## Calculated density, density of states near the Fermi level and mean nearest-neighbour distance of crystals of four elements

This data set lists the density, density of states near the Fermi level and mean nearest-neighbour distance of 6 crystals of four elements, all calculated with r2SCAN in VASP 6.6.1.

| crystal | structure | density (g/cm³) | DOS within 0.2 eV of the Fermi level (states/eV per atom) | mean nearest-neighbour distance (Å) |
|---|---|---|---|---|
| LiCdPtSn | F-43m | 10.261 | 0.256 | 2.8341 |
| HfCoRuSi2 | Cmme | 9.210 | 0.553 | 2.3950 |
| AlWCO | P3m1 | 8.499 | 0.418 | 1.9093 |
| CdAu2GeTe4 | Amm2 | 7.117 | 0.391 | 2.6989 |
| GaInCuO4 | R3m | 6.380 | 0.159 | 1.9650 |
| AlB3SbN3 | Cm | 3.728 | 0.095 | 1.6732 |

The density is highest for LiCdPtSn, with 10.261 g/cm³, and lowest for AlB3SbN3, with 3.728 g/cm³. A larger mean nearest-neighbour distance mostly goes together with a higher density in this set, with some exceptions. Set against HfCoRuSi2, CdAu2GeTe4 breaks the pattern: with 2.6989 Å its mean nearest-neighbour distance is larger than the 2.3950 Å of HfCoRuSi2, but with 7.117 g/cm³ its density is lower than the 9.210 g/cm³ of HfCoRuSi2.